The following table gives calculated values for 16 niobium vacancies in crystals that contain carbon. The defect formation energy and density of states near the Fermi level were computed with PBEsol, and all runs were performed with VASP.

| crystal | crystal structure | defect | defect formation energy (eV) | DOS within 0.4 eV of the Fermi level (states/eV per atom) |
|---|---|---|---|---|
| NbVC2 | P-6m2 | Nb vacancy, cell of 35 atoms | 4.1 | 0.68 |
| NbVC | P3m1 | Nb vacancy, cell of 26 atoms | 4.5 | 0.65 |
| Ta2Nb4C3 | C2/m | Nb vacancy (site 2 of 2), cell of 26 atoms | 5.4 | 0.53 |
| Nb2InC | P6_3/mmc | Nb vacancy, cell of 31 atoms | 3.5 | 0.44 |
| NbSiC2 | P3m1 | Nb vacancy (site 1 of 3), cell of 47 atoms | 4.5 | 0.36 |
| ScNbC2 | R-3m | Nb vacancy, cell of 27 atoms | 9.5 | 0.35 |
| TaNbVC3 | P3m1 | Nb vacancy, cell of 23 atoms | 4.9 | 0.34 |
| Nb4CN3 | Fmm2 | Nb vacancy (next to 2 C and 4 N), cell of 23 atoms | 4.4 | 0.33 |
| HfNb2CN2 | P-3m1 | Nb vacancy, cell of 23 atoms | 2.6 | 0.30 |
| ZrNb3C4 | R-3m | Nb vacancy (site 2 of 2), cell of 31 atoms | 5.4 | 0.29 |
| Hf3Nb2CN4 | R-3m | Nb vacancy, cell of 39 atoms | 2.7 | 0.29 |
| Ta3Nb2C5 | C2/m | Nb vacancy, cell of 29 atoms | 4.4 | 0.27 |
| ZrNbCN | P3m1 | Nb vacancy, cell of 35 atoms | 6.1 | 0.27 |
| HfNbC2 | P4/mmm | Nb vacancy, cell of 31 atoms | 6.5 | 0.26 |
| Nb2WCN2 | Amm2 | Nb vacancy (next to 2 C and 4 N), cell of 29 atoms | 4.3 | 0.23 |
| Hf2NbCN2 | P3m1 | Nb vacancy, cell of 23 atoms | 3.5 | 0.23 |

A comparison of defect formation energy and density of states near the Fermi level across the table reveals no clear trend. Taking separately the 3 crystals that contain vanadium, one obtains a mean density of states near the Fermi level of 0.56 states/eV per atom. The other crystals give a mean of 0.32 states/eV per atom. The defect energies are stated for neutral defects, with atoms exchanged with the pure elements.